## Computed values for crystals of three elements: degree of spin polarisation near the Fermi level, net spin moment per atom and density of states near the Fermi level

The following table gives calculated values for 11 crystals of three elements: the degree of spin polarisation near the Fermi level, net spin moment per atom and density of states near the Fermi level, obtained with PBE in Quantum ESPRESSO. Before these calculations, the structures had been relaxed with PBEsol.

| crystal | degree of spin polarisation (%) | net moment per atom (μB) | DOS within 0.2 eV of the Fermi level (states/eV per atom) |
|---|---|---|---|
| Co3Ni3Cu2 (P-4m2) | 75 | 0.8 | 1.28 |
| Co3Ni3Pt2 (Pm) | 71 | 1.0 | 1.11 |
| Cd2Co3O5 (I-4m2) | 64 | 0.9 | 0.62 |
| VPF (Cmmm) | 62 | 0.4 | 0.55 |
| Fe2Co3Ni3 (P-4m2) | 57 | 1.5 | 0.74 |
| Y2NiO4 (I4/mmm) | 55 | 0.1 | 0.34 |
| MnCoB2 (P2_1/m) | 50 | 0.5 | 0.62 |
| Fe2Pd3Pt3 (P4mm) | 39 | 1.1 | 0.96 |
| NbCrSe4 (Cmmm) | 34 | 0.4 | 0.51 |
| FeMo2B2 (P4/mbm) | 29 | 0.4 | 0.53 |
| ZrVTe8 (P422) | 18 | 0.1 | 0.37 |

A mean net spin moment per atom of 0.9 μB is found for the 5 crystals that contain cobalt, against 0.4 μB for the remaining ones. There is a general trend in the table. When the net spin moment per atom is larger, the density of states near the Fermi level is in most cases higher as well. Not every pair follows the tendency. Fe2Co3Ni3 has the larger net spin moment per atom (1.5 μB, compared with 0.8 μB for Co3Ni3Cu2), yet its density of states near the Fermi level is lower (0.74 states/eV per atom, compared with 1.28 states/eV per atom).